### Table of maximum gap near the Fermi level and maximum shift of a host atom for point defects in crystals that contain silicon

For 10 point defects in crystals that contain silicon, the maximum gap near the Fermi level and maximum shift of a host atom were calculated with PBE, using Quantum ESPRESSO. The results are given in the table below.

```json
[
  {"crystal": "SiGe2", "crystal structure": "P3m1", "defect": "Ge-on-Si antisite (site 1 of 2), cell of 24 atoms", "max. gap near the Fermi level (eV)": 0.32, "max. shift of a host atom (Å)": 0.050},
  {"crystal": "Si3Ge3N8", "crystal structure": "Cc", "defect": "N vacancy (site 4 of 8), cell of 27 atoms", "max. gap near the Fermi level (eV)": 1.37, "max. shift of a host atom (Å)": 0.159},
  {"crystal": "Zr2HfSiO8", "crystal structure": "Cmm2", "defect": "O vacancy (site 2 of 4), cell of 23 atoms", "max. gap near the Fermi level (eV)": 1.29, "max. shift of a host atom (Å)": 0.200},
  {"crystal": "HfSiC2", "crystal structure": "R3m", "defect": "Hf-on-Si antisite, +2.25% biaxial strain in the (0001) plane, cell of 28 atoms", "max. gap near the Fermi level (eV)": 1.02, "max. shift of a host atom (Å)": 0.213},
  {"crystal": "Si3N4", "crystal structure": "P6_3/m", "defect": "Si interstitial, cell of 29 atoms", "max. gap near the Fermi level (eV)": 1.83, "max. shift of a host atom (Å)": 0.274},
  {"crystal": "SiC", "crystal structure": "P3m1", "defect": "Si vacancy (site 1 of 5), cell of 39 atoms", "max. gap near the Fermi level (eV)": 0.63, "max. shift of a host atom (Å)": 0.315},
  {"crystal": "Zr2SiGeO8", "crystal structure": "I-4", "defect": "Si-on-Zr antisite (site 2 of 2), cell of 24 atoms", "max. gap near the Fermi level (eV)": 2.79, "max. shift of a host atom (Å)": 0.356},
  {"crystal": "SiGeO4", "crystal structure": "C222_1", "defect": "O vacancy (site 1 of 2), cell of 23 atoms", "max. gap near the Fermi level (eV)": 4.32, "max. shift of a host atom (Å)": 0.487},
  {"crystal": "In2Si2O7", "crystal structure": "C2/m", "defect": "O vacancy (site 1 of 3), cell of 32 atoms", "max. gap near the Fermi level (eV)": 2.34, "max. shift of a host atom (Å)": 0.596},
  {"crystal": "TiSiO4", "crystal structure": "Cmmm", "defect": "O interstitial, cell of 25 atoms", "max. gap near the Fermi level (eV)": 1.58, "max. shift of a host atom (Å)": 0.697}
]
```

Crystals with a larger maximum gap near the Fermi level tend to have a larger maximum shift of a host atom as well. One exception concerns the N vacancy in Si3Ge3N8 and the Si vacancy in SiC. The maximum gap near the Fermi level is larger for the N vacancy in Si3Ge3N8 (1.37 eV) than for the Si vacancy in SiC (0.63 eV), while the maximum shift of a host atom of the N vacancy in Si3Ge3N8, at 0.159 Å, is smaller than that of the Si vacancy in SiC, at 0.315 Å.